Table of formation energy, lattice parameter b and lattice parameter c for crystals of space group P2/m that contain nitrogen

The following table holds calculated formation energy, lattice parameter b and lattice parameter c for 7 crystals of space group P2/m that contain nitrogen. The calculations used PBEsol and were run in ABINIT.

```
crystal	formation energy (eV/atom)	b (Å)	c (Å)
ScAlGa2N4	-0.92	3.029	5.2086
ScGaN2	-1.11	3.090	7.5702
ScAlGaInN4	-0.81	3.098	5.3470
Sc3Ga2InN6	-1.02	3.151	7.7070
ScAlIn2N4	-0.68	3.172	5.4795
Sc3GaIn2N6	-0.97	3.196	7.8267
ScInN2	-0.94	3.240	7.9294
```

As a tendency, the lattice parameter b is larger in those crystals whose lattice parameter c is larger. Compare ScGaN2 and ScAlGaInN4: the first has the larger lattice parameter c, 7.5702 Å against 5.3470 Å, but its lattice parameter b is smaller, 3.090 Å against 3.098 Å.